# Band gap on the k-point mesh and net spin moment per atom of crystals that contain manganese

We calculated the band gap on the k-point mesh and net spin moment per atom of 7 crystals that contain manganese with r2SCAN, using VASP 6.6.1. The results are shown in the table below. The atomic positions and cell shapes come from an earlier relaxation with PBE+U. Gaps under 0.1 eV are given as zero. The mean atomic mass is given for reference. It follows from the formula and is not something the calculations produce.

| crystal | gap on the k-point mesh (eV) | net moment per atom (μB) | mean atomic mass (u) |
|---|---|---|---|
| Li6Mn5O12 (C2) | 0.45 | 0.74 | 22.10 |
| Li2MnNiF7 (Imma) | 0.77 | 0.55 | 23.68 |
| MnZn2CrF10 (P2_1/c) | 0.92 | 0.50 | 30.55 |
| MgMn2F10 (C2) | 1.13 | 0.46 | 24.94 |
| KNaMnO3 (Cmcm) | 1.21 | 0.00 | 27.50 |
| La2YMn2O7 (Cmcm) | 0.00 | 0.00 | 49.05 |
| KNaMnF4 (P4/mmm) | 2.18 | 0.00 | 27.57 |

In this table, a larger net spin moment per atom mostly comes with a lower mean atomic mass. We should read this as a tendency, since not every pair of crystals follows it. One exception is given by MnZn2CrF10 and KNaMnO3, with values of net spin moment per atom of 0.50 μB and 0.00 μB and values of mean atomic mass of 30.55 u and 27.50 u. Here the crystal with the larger net spin moment per atom, MnZn2CrF10, has the higher mean atomic mass.